The table lists the gap between filled and empty levels and maximum atomic spin moment of 16 point defects in crystals that contain silicon, as calculated with HSE06@PBE in GPAW. Prior to these calculations, the structures were relaxed with LDA.

| crystal | crystal structure | defect | gap between filled and empty levels (eV) | max. spin moment of an atom (μB) |
|---|---|---|---|---|
| TaAlSi2O8 | I-4m2 | Si vacancy (site 2 of 2), cell of 23 atoms | 2.42 | 0.65 |
| Si2CO6 | C2 | 16.7% N | 2.56 | 0.29 |
| Si2GeN4 | P2_1/m | C-doped, cell of 28 atoms | 2.02 | 0.22 |
| Si3N4 | P31c | C-doped, cell of 28 atoms | 2.53 | 0.23 |
| Si9Ge3N16 | P1 | N vacancy (site 8 of 16), cell of 27 atoms | 1.33 | 0.16 |
| MgSiN2 | Pna2_1 | C-doped, cell of 32 atoms | 1.59 | 0.19 |
| MgSiO3 | C2/m | N-doped, cell of 30 atoms | 2.54 | 0.27 |
| Si3H | – | H vacancy, sheet, cell of 31 atoms | 0.97 | 0.22 |
| SiO2 | P4_12_12 | F interstitial, cell of 25 atoms | 1.25 | 0.18 |
| SiGeN2O | Cc | N interstitial, cell of 31 atoms | 3.45 | 0.33 |
| Si5GeN8 | Pm | C-doped, cell of 42 atoms | 2.29 | 0.22 |
| Si3SnO8 | Cmmm | 12.5% N | 2.18 | 0.27 |
| Mg2SiSnN4 | I-4 | N interstitial, cell of 33 atoms | 2.17 | 0.20 |
| Li2Si2O5 | Ccc2 | N-doped, cell of 36 atoms | 2.58 | 0.26 |
| SiGeO4 | Pc | B-doped, cell of 24 atoms | 1.07 | 0.19 |
| Si2N2O | Cmc2_1 | Cl-doped, cell of 30 atoms | 1.13 | 0.17 |

When the crystals are compared by gap between filled and empty levels, those with the larger values are mostly found to have a larger maximum atomic spin moment too. An exception is found for the N vacancy in Si9Ge3N16 and the H vacancy in Si3H: the gap between filled and empty levels of the N vacancy in Si9Ge3N16 is larger (1.33 eV against 0.97 eV), yet its maximum atomic spin moment is smaller (0.16 μB against 0.22 μB).

The tendency is also broken by N-doped Li2Si2O5 and the Si vacancy in TaAlSi2O8. With 2.58 eV, the gap between filled and empty levels of N-doped Li2Si2O5 is larger than the 2.42 eV of the Si vacancy in TaAlSi2O8, whereas its maximum atomic spin moment of 0.26 μB is smaller than the 0.65 μB of the Si vacancy in TaAlSi2O8. The gap between filled and empty levels of the N interstitial in SiGeN2O, 3.45 eV, is the largest value in the table. At the other end, 0.97 eV is obtained for the H vacancy in Si3H.